The following table gathers calculated density, lattice parameter a and formation energy for 7 crystals of space group P3. The calculations were performed in SevenNet 0.13.0 at the SevenNet-l3i5+D3(BJ) level. The mean atomic mass depends only on the formula and is therefore not a calculated quantity.

```json
[
  {"crystal": "Li6Si2SnF18", "mean atomic mass (u)": 20.7, "density (g/cm³)": 3.274, "a (Å)": 8.4399, "formation energy (eV/atom)": -3.066},
  {"crystal": "Li6SiSn2F18", "mean atomic mass (u)": 24.0, "density (g/cm³)": 3.607, "a (Å)": 8.6444, "formation energy (eV/atom)": -2.932},
  {"crystal": "ScGaIn4N6", "mean atomic mass (u)": 54.8, "density (g/cm³)": 6.184, "a (Å)": 6.0305, "formation energy (eV/atom)": -0.391},
  {"crystal": "GaIn4BN6", "mean atomic mass (u)": 52.0, "density (g/cm³)": 6.631, "a (Å)": 5.7606, "formation energy (eV/atom)": -0.136},
  {"crystal": "AlGaIn4N6", "mean atomic mass (u)": 53.3, "density (g/cm³)": 6.315, "a (Å)": 5.9097, "formation energy (eV/atom)": -0.337},
  {"crystal": "K4TaSbO6", "mean atomic mass (u)": 46.3, "density (g/cm³)": 4.499, "a (Å)": 6.0469, "formation energy (eV/atom)": -1.966},
  {"crystal": "ZnI2O6", "mean atomic mass (u)": 46.1, "density (g/cm³)": 5.339, "a (Å)": 5.5847, "formation energy (eV/atom)": -0.731}
]
```

Of the crystals in the table, Li6SiSn2F18 has the largest lattice parameter a, at 8.6444 Å, and ZnI2O6 the smallest, at 5.5847 Å. On the whole, crystals with a larger lattice parameter a have a lower formation energy, though the tendency is not without exceptions. Compare AlGaIn4N6 with ZnI2O6. With 5.9097 Å against 5.5847 Å, AlGaIn4N6 has a larger lattice parameter a, yet its formation energy of -0.337 eV/atom is higher than the -0.731 eV/atom of ZnI2O6. ScGaIn4N6 and K4TaSbO6 have almost the same lattice parameter a (6.0305 Å and 6.0469 Å), but clearly different formation energies: -0.391 eV/atom and -1.966 eV/atom.